Calculated mean nearest-neighbour distance and band gap for crystals that contain rubidium

Below, the mean nearest-neighbour distance and band gap of 11 crystals that contain rubidium are shown. These values were obtained from PBEsol calculations in VASP.

```
crystal,structure,mean nearest-neighbour distance (Å),band gap (eV)
CsRbSnF6,P3m1,2.220,5.423
Rb4SrMgZn2F12,I4/mmm,2.201,4.631
CsRbPb2F6,P4/mmm,2.575,2.687
Rb4GeO4,P-1,2.204,2.631
Rb2PdC2,P-3m1,2.155,1.491
Rb2Pt3Se2S2,Fmm2,2.641,1.114
Rb2InAgBrCl5,I4mm,2.772,0.612
Rb2CuSbCl6,Fm-3m,2.697,0.552
Rb2Ti2Ag2PN3,Fmm2,2.261,0.445
Rb4NCl,C2/m,2.887,0.000
Rb5Cd2As3,I4/mmm,3.243,0.000
```

The mean nearest-neighbour distance and the band gap tend to move in opposite directions. A larger mean nearest-neighbour distance is mostly found with a smaller band gap. Against this tendency, the band gap of CsRbSnF6 (5.423 eV) is larger than that of Rb2PdC2 (1.491 eV), although CsRbSnF6 has a larger mean nearest-neighbour distance (2.220 Å against 2.155 Å). The tendency is likewise broken by Rb2Pt3Se2S2 and Rb2Ti2Ag2PN3. For Rb2Pt3Se2S2, a mean nearest-neighbour distance of 2.641 Å is obtained. For Rb2Ti2Ag2PN3, 2.261 Å is obtained. So Rb2Pt3Se2S2 has the larger mean nearest-neighbour distance. Its band gap of 1.114 eV is still larger than that of Rb2Ti2Ag2PN3 (0.445 eV). The mean nearest-neighbour distance is almost equal for CsRbSnF6 (2.220 Å) and Rb2Ti2Ag2PN3 (2.261 Å). The band gap, however, is 5.423 eV for CsRbSnF6 and 0.445 eV for Rb2Ti2Ag2PN3.